## A table of minimum direct gaps for crystals that contain aluminium

For this part of the report we calculated the minimum direct gaps of 15 crystals that contain aluminium using LDA in Quantum ESPRESSO 7.5, and the results are collected in the table. All crystal structures come from an earlier relaxation with PBEsol. We did not need any calculation for the mean atomic mass, because it comes straight from the formula.

\begin{tabular}{lrr}
\hline
crystal & minimum direct gap (eV) & mean atomic mass (u) \\
\hline
Al2O3 (C2/m) & 4.8 & 20.4 \\
AlBN2 (Pmn2\_1) & 4.5 & 16.5 \\
La2ScAlO6 (R-3) & 4.4 & 44.6 \\
AlGaO3 (R32) & 4.2 & 28.9 \\
ScAlGa2O6 (R3) & 4.1 & 30.7 \\
InAlN2 (R-3m) & 2.1 & 42.5 \\
Al5As3P2 (I-4m2) & 1.5 & 42.2 \\
AlGa2InP4 (Amm2) & 1.2 & 50.6 \\
Al2In3P5 (I-4m2) & 1.1 & 55.3 \\
YScAlN3 (Imm2) & 1.0 & 33.8 \\
Al5InAs6 (P3m1) & 0.9 & 58.3 \\
AlBAsN (R3m) & 0.6 & 31.7 \\
AlGaIn2N4 (Pm) & 0.5 & 47.8 \\
AlIn2N3 (I-4m2) & 0.5 & 49.8 \\
Al2Ga2InSb5 (Imm2) & 0.2 & 91.7 \\
\hline
\end{tabular}

Crystals with a higher mean atomic mass mostly have a smaller minimum direct gap. This does not hold for La2ScAlO6 and AlBAsN, though: the mean atomic mass of La2ScAlO6 is higher (44.6 u compared with 31.7 u), yet its minimum direct gap is larger than that of AlBAsN (4.4 eV compared with 0.6 eV). Likewise, for Al2In3P5 and AlGaIn2N4 the mean atomic mass is higher for Al2In3P5 (55.3 u against 47.8 u), but the minimum direct gap does not go along with it: 1.1 eV for Al2In3P5 is larger than 0.5 eV for AlGaIn2N4. We split the table into the 4 crystals that contain oxygen and the others. The mean minimum direct gap is 4.4 eV for the first group and 1.3 eV for the second.